### Comparison of crystals of space group Cm that contain arsenic by band gaps

We calculated the band gaps for 9 crystals of space group Cm that contain arsenic using WC in GPAW 26.7.0, and the results are gathered in the table. Structures were relaxed with PBEsol first, and the properties were then calculated on those fixed structures with a different method. The mean atomic mass column is derived from the formula and is not a computed property. As a rule, measured band gaps are larger than those obtained with WC.

| crystal | mean atomic mass (u) | band gap (eV) |
|---|---|---|
| Al3In5AsP7 | 59.17 | 1.151 |
| GaAlAs2 | 61.64 | 1.119 |
| Al3InSbAs3 | 67.79 | 0.843 |
| AlGaSbAs | 73.35 | 0.566 |
| Al3InAs3N | 54.32 | 0.435 |
| GaIn5Sb3As3 | 102.82 | 0.000 |
| GaInBiAs | 117.11 | 0.000 |
| AlIn4As5 | 86.09 | 0.000 |
| GaInSbAs | 95.31 | 0.000 |

A mean band gap of 0.686 eV is found for the 6 crystals that contain aluminium, against 0.000 eV for the remaining ones. Crystals with a higher mean atomic mass tend to have a smaller band gap, though the trend has exceptions. The trend does not hold for GaAlAs2 compared with Al3InAs3N. Although GaAlAs2 has the higher mean atomic mass, 61.64 u against 54.32 u, its band gap of 1.119 eV is larger than the 0.435 eV of Al3InAs3N.